# Crystals that contain bromine compared by effective electron mass and minimum optical phonon frequency

The following table collects calculated effective electron mass and minimum optical phonon frequency for 11 crystals that contain bromine. We obtain them with r2SCAN+D3(BJ) in the unnamed plane-wave code. The calculations do not produce the mean atomic mass. It follows from the formula.

```
crystal	mean atomic mass (u)	electron mass (mₑ)	min. optical phonon at Γ (cm⁻¹)
NbBr3O (C2/m)	69.72	2.1	30.15
TaBr3O (C2/m)	87.33	2.0	29.17
SnAs2H22C16Br6F2 (P-1)	20.41	1.8	21.26
C5Br4 (P2_1/c)	42.19	1.7	17.60
C4S3Br4 (P-1)	42.17	1.5	21.90
BiBrO (Pnma)	101.63	0.6	36.25
BiSBr (Pnma)	106.98	0.4	26.94
SnBr2F2 (Cmmm)	63.30	0.4	58.25
BiSeBr (Pnma)	122.62	0.3	22.53
BiTeBr (Pnma)	138.83	0.3	18.38
BiBr (C2/m)	144.44	0.2	24.86
```

The smallest effective electron mass belongs to BiBr (0.2 mₑ), the largest effective electron mass to NbBr3O (2.1 mₑ). As a rule, the mean atomic mass is lower where the effective electron mass is larger. NbBr3O runs against this tendency: its effective electron mass is larger than that of C4S3Br4 (2.1 mₑ against 1.5 mₑ), yet its mean atomic mass is higher (69.72 u against 42.17 u). The mean effective electron mass is 0.4 mₑ among the 5 crystals that contain bismuth, compared with 1.6 mₑ among the others.